The table below lists the maximum atomic spin moments of 7 crystals that contain oxygen, calculated at the PBE+U level with GPAW. The crystal structures were relaxed beforehand with PBEsol. Mean atomic masses are taken from the formulae rather than from the calculations.

| crystal | structure | mean atomic mass (u) | max. spin moment of an atom (μB) |
|---|---|---|---|
| Y2Co2S3O3 | P-4m2 | 43.99 | 2.057 |
| NbVIr2O8 | Pm | 54.69 | 1.670 |
| Fe2O3 | R-3c | 31.94 | 4.163 |
| ZrCuWO6 | P4_2nm | 48.29 | 0.777 |
| Fe2CoO4 | spinel | 33.52 | 4.149 |
| NbVO4 | Pmn2_1 | 34.64 | 1.808 |
| LaYFe2O6 | I-42m | 43.55 | 4.221 |

- LaYFe2O6 shows the largest maximum atomic spin moment in the table, at 4.221 μB, whilst ZrCuWO6 shows the smallest, at 0.777 μB.
- Crystals whose maximum atomic spin moment is larger mostly show a lower mean atomic mass.
- This does not hold for every pair. LaYFe2O6 has the larger maximum atomic spin moment (4.221 μB against 4.149 μB for Fe2CoO4), yet its mean atomic mass is higher: 43.55 u against 33.52 u.